This table collects the calculated distance to the site's neighbours, substitution energy and change in volume per atom of 14 vanadium-doped crystals. All values come from PET-OMat-S calculations carried out in UPET 0.3.1.

| crystal | crystal structure | defect | mean distance to neighbours (Å) | substitution energy (eV) | change in volume (%) |
|---|---|---|---|---|---|
| MgTaZnRe | F-43m | V-doped, cell of 32 atoms | 2.80 | 1.0 | 0.417 |
| ZrSi5N8 | I-4 | V-doped, cell of 28 atoms | 1.89 | 0.9 | 0.357 |
| CrIr3 | Cu3Au type | V-doped, cell of 32 atoms | 2.70 | -1.0 | 0.196 |
| GaP | zinc blende | V-doped, cell of 54 atoms | 2.38 | 1.2 | 0.169 |
| PtMo3 | Pm-3n | V-doped, cell of 32 atoms | 2.89 | -0.4 | -0.416 |
| TiTa3C4 | P4/mmm | V-doped, cell of 32 atoms | 2.20 | 1.3 | -0.469 |
| W2MoSi6 | C222 | V-doped, cell of 36 atoms | 2.59 | -0.9 | -0.562 |
| MoN | P6_3mc | V-doped, cell of 32 atoms | 2.14 | -1.3 | -0.696 |
| Ti3CoCuRu | P4mm | V-doped, cell of 24 atoms | 2.78 | 0.8 | -0.718 |
| WMoN2 | P-3m1 | V-doped, cell of 36 atoms | 2.15 | -1.8 | -0.735 |
| NbIr | P4/mmm | V-doped, cell of 32 atoms | 2.78 | 0.1 | -0.747 |
| HfTiH4 | R-3m | V-doped, cell of 24 atoms | 1.90 | 1.0 | -1.497 |
| HfTi2MoN4 | P3m1 | V-doped, cell of 32 atoms | 2.17 | 0.8 | -1.689 |
| Cu2ZnSnSe4 | I-42m | V-doped, cell of 32 atoms | 2.40 | -0.1 | -1.986 |

There is no evident connection here between change in volume per atom and substitution energy. Taking the 5 crystals that contain molybdenum separately gives a mean substitution energy of -0.7 eV, while the remaining crystals average 0.6 eV. Only neutral defects are included, and their energies are stated relative to the pure elements as the source and sink of atoms.